The maximum shift of a host atom and defect formation energy of point defects in crystals that contain phosphorus

The values in the table below are the maximum shift of a host atom and defect formation energy of 11 point defects in crystals that contain phosphorus, calculated with MACE-MPA-0 using MACE 0.3.16.

| crystal | crystal structure | defect | max. shift of a host atom (Å) | defect formation energy (eV) |
|---|---|---|---|---|
| FeP | Pnma | Fe vacancy, cell of 31 atoms | 0.08 | 1.664 |
| NiP3 | Im-3 | P interstitial, cell of 33 atoms | 0.07 | 1.958 |
| CsMn2P2 | I4/mmm | Mn vacancy, cell of 24 atoms | 0.09 | 1.811 |
| Ga2AsP | P3m1 | As interstitial, cell of 37 atoms | 1.20 | 2.579 |
| Al2PN | R3m | Li interstitial, +0.75% biaxial strain in the (0001) plane, cell of 29 atoms | 0.11 | -0.028 |
| Ga4Sb2AsP | Cm | Ga-on-Sb antisite (site 1 of 2), cell of 32 atoms | 0.21 | 0.633 |
| Ba2SrP2O8 | R-3m | He interstitial, cell of 27 atoms | 0.36 | 0.438 |
| AlP | Imm2 | O interstitial, −1% biaxial strain in the (110) plane, cell of 33 atoms | 0.52 | -1.844 |
| LuNiP | half-Heusler | Cu interstitial, cell of 25 atoms | 0.12 | 1.832 |
| Al8AsP7 | R3m | Al vacancy (site 2 of 8), cell of 47 atoms | 0.19 | 4.049 |
| Al3GaAs2P2 | Pm | P-on-Al antisite (site 3 of 3), cell of 32 atoms | 0.07 | 2.123 |

In this set of crystals, knowing the defect formation energy tells you little about the maximum shift of a host atom. If you separate out the 3 crystals that contain gallium, their mean maximum shift of a host atom is 0.49 Å, against 0.19 Å for the remaining ones.

The defects are all neutral, and their energies refer to atoms exchanged with the pure elements.